# Crystals of four elements: mean nearest-neighbour distance and band gap

The mean nearest-neighbour distance and band gap given here for 16 crystals of four elements are computed values. They come from PW91 calculations carried out with GPAW 26.7.0. The mean atomic mass is not a calculated result. It follows directly from the chemical formula.

| crystal | structure | mean atomic mass (u) | mean nearest-neighbour distance (Å) | band gap (eV) |
|---|---|---|---|---|
| ZnHg2SeS2 | P3m1 | 101.61 | 2.516 | 0.0 |
| V2Co2SiSn | P-4m2 | 61.09 | 2.415 | 0.5 |
| KScHf2O6 | Pmm2 | 53.70 | 2.082 | 3.6 |
| Sr2P2CCl2 | C2/m | 45.73 | 2.378 | 1.6 |
| Hf2Ni2SiPb | P-4m2 | 118.28 | 2.578 | 0.4 |
| AuPdSnSb | P3m1 | 135.97 | 2.798 | 0.0 |
| Li2AsPSe4 | P1 | 54.46 | 2.433 | 0.6 |
| TiTa2NbSi8 | Pmm2 | 60.61 | 2.528 | 0.0 |
| Al4Sb2AsP | Pm | 57.17 | 2.488 | 0.8 |
| AlBPN | P3m1 | 20.69 | 1.777 | 1.3 |
| Ga4Sb2AsP | Pm | 78.54 | 2.503 | 0.0 |
| NiRuSiGe | P2_1 | 65.12 | 2.415 | 0.0 |
| AgPdSnSb | P3m1 | 113.69 | 2.779 | 0.0 |
| HfTiGe2O6 | Amm2 | 46.76 | 1.916 | 2.6 |
| Y2AlInN4 | P3m1 | 46.96 | 2.100 | 1.1 |
| Mg4SnPbP4 | I-42m | 54.70 | 2.706 | 0.0 |

The mean nearest-neighbour distance of AuPdSnSb is the largest in this set, at 2.798 Å. At the other end, AlBPN has a mean nearest-neighbour distance of 1.777 Å. In this table, the band gap mostly falls as the mean nearest-neighbour distance rises. A few crystals may depart from this. An example against the trend is Hf2Ni2SiPb. Its mean nearest-neighbour distance of 2.578 Å exceeds the 2.415 Å of NiRuSiGe. Its band gap of 0.4 eV is nonetheless larger than that of NiRuSiGe, which is 0.0 eV.

A known tendency of PW91 is to give band gaps that are smaller than measured values.